# Mean nearest-neighbour distance and density computed for a set of crystals of space group Cm that contain tellurium

Below are calculated mean nearest-neighbour distance and density for 10 crystals of space group Cm that contain tellurium. The method throughout is MACE-MPA-0, and the code is MACE 0.3.16. No calculation is needed for the mean atomic mass: it follows from the chemical formula.

```
crystal	mean nearest-neighbour distance (Å)	density (g/cm³)	mean atomic mass (u)
Ga4TeSeS2	2.56	4.6	69
Zn2CdTe2Se	2.60	5.4	96
Zn2SnTe2Se	2.66	5.1	97
BeCd4Te3Se2	2.61	5.4	100
Cd4TeSe3	2.72	5.3	102
MnZnCd2Te4	2.77	5.2	107
Mg2CdHgTe4	2.83	5.1	109
InGe2SbTe5	2.82	5.8	113
HgZnTe2	2.73	6.5	130
CdPb3Te2Se2	3.05	7.7	143
```

On the whole, the mean nearest-neighbour distance goes up as the mean atomic mass goes up. Expect some exceptions. For HgZnTe2 and Mg2CdHgTe4 the rule breaks down. The mean atomic mass is 130 u for HgZnTe2 and 109 u for Mg2CdHgTe4, while the mean nearest-neighbour distance is 2.73 Å for HgZnTe2 and 2.83 Å for Mg2CdHgTe4, so the mean nearest-neighbour distance of HgZnTe2 is smaller. Of all the entries, CdPb3Te2Se2 has the largest mean nearest-neighbour distance, at 3.05 Å, and Ga4TeSeS2 has the smallest, at 2.56 Å.